## Table of calculated degree of spin polarisation near the Fermi level and maximum atomic spin moment for crystals that contain oxygen

For 10 crystals that contain oxygen, the degree of spin polarisation near the Fermi level and maximum atomic spin moment were calculated with PBE using GPAW. The results are collected in the following table. The geometries were taken from an earlier relaxation carried out with PBEsol.

<table>
<tr><th>crystal</th><th>structure</th><th>degree of spin polarisation (%)</th><th>max. spin moment of an atom (μB)</th></tr>
<tr><td>BaFeO3</td><td>cubic perovskite</td><td>22.9</td><td>2.8</td></tr>
<tr><td>CdCo3O4</td><td>Pm-3m</td><td>86.0</td><td>2.5</td></tr>
<tr><td>CdNi3O4</td><td>Pm-3m</td><td>31.7</td><td>1.6</td></tr>
<tr><td>ZrHfVO6</td><td>P3m1</td><td>100.0</td><td>1.0</td></tr>
<tr><td>HfVO4</td><td>Cmmm</td><td>100.0</td><td>1.0</td></tr>
<tr><td>SrTi3O6</td><td>R32</td><td>90.1</td><td>0.9</td></tr>
<tr><td>TiHClO</td><td>Pmm2</td><td>3.6</td><td>0.7</td></tr>
<tr><td>TaRuSn2O6</td><td>Fm-3m</td><td>43.5</td><td>0.6</td></tr>
<tr><td>La2TiGaO6</td><td>P4/mmm</td><td>46.8</td><td>0.4</td></tr>
<tr><td>NbRuO4</td><td>Cmmm</td><td>20.1</td><td>0.3</td></tr>
</table>

For the crystals listed, the maximum atomic spin moment gives no reliable indication of the degree of spin polarisation near the Fermi level. The 3 crystals that contain titanium have a mean maximum atomic spin moment of 0.7 μB, compared with 1.4 μB for the remaining ones. At the two ends of the range in maximum atomic spin moment are NbRuO4, with 0.3 μB, and BaFeO3, with 2.8 μB.